## A table of mean nearest-neighbour distance and surface energy for films with (11-20) faces

We calculated the mean nearest-neighbour distance and surface energy of 8 films with (11-20) faces with MACE-MPA-0, using MACE, and list them in the table.

| crystal | crystal structure | film | mean nearest-neighbour distance (Å) | surface energy (J/m²) |
|---|---|---|---|---|
| Al3In2Sb5(11-20) | R3m | 4.5 Å | 2.6896 | 0.389 |
| NaCrSe2(11-20) | R-3m | 5.7 Å | 2.5815 | 0.615 |
| Zn3Ag(11-20) | P-6m2 | 8.6 Å | 2.6181 | 0.735 |
| Ti(11-20) | hcp | 5.8 Å | 2.6992 | 1.784 |
| CoCu(11-20) | WC type | 7.4 Å | 2.4025 | 1.814 |
| MoN(11-20) | P6_3/mmc | 7.1 Å | 2.0709 | 2.031 |
| HfMoCN(11-20) | P3m1 | 4.5 Å | 2.0415 | 2.179 |
| ZrHfC2(11-20) | P-6m2 | 10.0 Å | 2.2547 | 2.993 |

Crystals with a higher surface energy tend to have a smaller mean nearest-neighbour distance. Ti(11-20) and NaCrSe2(11-20) provide a counterexample. The surface energy of Ti(11-20) is higher (1.784 J/m² against 0.615 J/m²), but the mean nearest-neighbour distance of Ti(11-20) is larger (2.6992 Å against 2.5815 Å). At 2.993 J/m², the surface energy of ZrHfC2(11-20) is the highest in the table. At the other end stands Al3In2Sb5(11-20), whose surface energy of 0.389 J/m² is the lowest.